Each of the 6 gold-doped crystals that contain fluorine in the table was calculated with PBEsol in VASP 6.6.1, and the rows give the resulting maximum atomic spin moment and gap between filled and empty levels.

```
crystal  crystal structure                      defect  max. spin moment of an atom (μB)  gap between filled and empty levels (eV)
Rb2MnF4             I4/mmm  Au-doped, cell of 28 atoms                              4.48                                      0.00
KNiF3     cubic perovskite  Au-doped, cell of 30 atoms                              1.49                                      0.05
NiF2              P4_2/mnm  Au-doped, cell of 24 atoms                              1.69                                      0.10
MgF2              P4_2/mnm  Au-doped, cell of 24 atoms                              0.64                                      0.41
Rb2MgF4             I4/mmm  Au-doped, cell of 35 atoms                              0.61                                      0.57
BeF2                P6_222  Au-doped, cell of 27 atoms                              0.62                                      0.79
```

No crystal here exceeds Au-doped Rb2MnF4 in maximum atomic spin moment, which reaches 4.48 μB, and none falls below Au-doped Rb2MgF4, which comes to 0.61 μB. As a rule, where the gap between filled and empty levels is larger, the maximum atomic spin moment is smaller. Compare Au-doped NiF2 with Au-doped KNiF3: although Au-doped NiF2 has the larger gap between filled and empty levels, 0.10 eV as opposed to 0.05 eV, its maximum atomic spin moment (1.69 μB) is larger than that of Au-doped KNiF3 (1.49 μB).